Computed lattice parameter a, Fermi velocity and elastic constant C11 for a set of crystals with the Heusler structure

The table below collects the calculated lattice parameter a, Fermi velocity and elastic constant C11 of 11 crystals with the Heusler structure, obtained with PBEsol in the unnamed plane-wave code.

```
crystal,a (Å),mean Fermi velocity (×10⁵ m/s),C11 (GPa)
AlCu2Ag,6.00,12.5,139.85
TiHgPt2,6.38,4.6,173.86
AlNi2Mo,5.84,3.3,233.13
MnCo2Sb,5.93,3.6,239.85
AlNi2W,5.85,4.1,251.65
CrGaCo2,5.64,1.3,273.03
Al2NiRu,5.84,4.5,276.68
FeRu2Pb,6.24,3.8,282.35
Ti2CrPt,6.10,3.0,355.95
AlRu2Mo,6.05,2.5,358.47
V2CrFe,5.70,2.8,507.82
```

Across the table, the elastic constant C11 is highest for V2CrFe (507.82 GPa) and lowest for AlCu2Ag (139.85 GPa). Crystals with a higher elastic constant C11 mostly have a lower Fermi velocity. For Al2NiRu, the elastic constant C11 of 276.68 GPa exceeds the 233.13 GPa of AlNi2Mo, yet its Fermi velocity is higher, 4.5 ×10⁵ m/s against 3.3 ×10⁵ m/s, contrary to the trend.